**Crystals that contain barium and their c-axis product of resistivity and mean free path and Drude plasma energy**

The following table gives the c-axis product of resistivity and mean free path and Drude plasma energy for 10 crystals that contain barium. Every entry is the result of a PBEsol calculation performed with VASP 6.6.1.

| crystal | c-axis product of resistivity and mean free path (×10⁻¹⁶ Ω m²) | Drude plasma energy (eV) |
|---|---|---|
| BaPd2As2 (I4/mmm) | 11.071 | 4.73 |
| BaSi4 (I4/mmm) | 16.482 | 6.70 |
| BaPd2Bi2 (P4/mmm) | 18.074 | 4.29 |
| BaMgSi3 (I-4m2) | 19.598 | 4.43 |
| BaPtGe (P-6m2) | 22.981 | 4.09 |
| BaNi2As2 (I4/mmm) | 23.820 | 4.57 |
| BaMgGa3 (I-4m2) | 24.508 | 3.98 |
| BaMgIn3 (I-4m2) | 36.252 | 3.85 |
| BaPtSb (P-6m2) | 53.743 | 4.22 |
| BaZnSi (P6_3/mmc) | 84.750 | 2.28 |

I find that c-axis product of resistivity and mean free path and Drude plasma energy tend to move in opposite directions: where the c-axis product of resistivity and mean free path is larger, the Drude plasma energy is usually lower. I note an exception in BaNi2As2 and BaPd2Bi2. Although BaNi2As2 has a larger c-axis product of resistivity and mean free path (23.820 ×10⁻¹⁶ Ω m²) than BaPd2Bi2 (18.074 ×10⁻¹⁶ Ω m²), its Drude plasma energy of 4.57 eV is higher than the 4.29 eV found for BaPd2Bi2. The Drude plasma energy ranges from 2.28 eV for BaZnSi to 6.70 eV for BaSi4.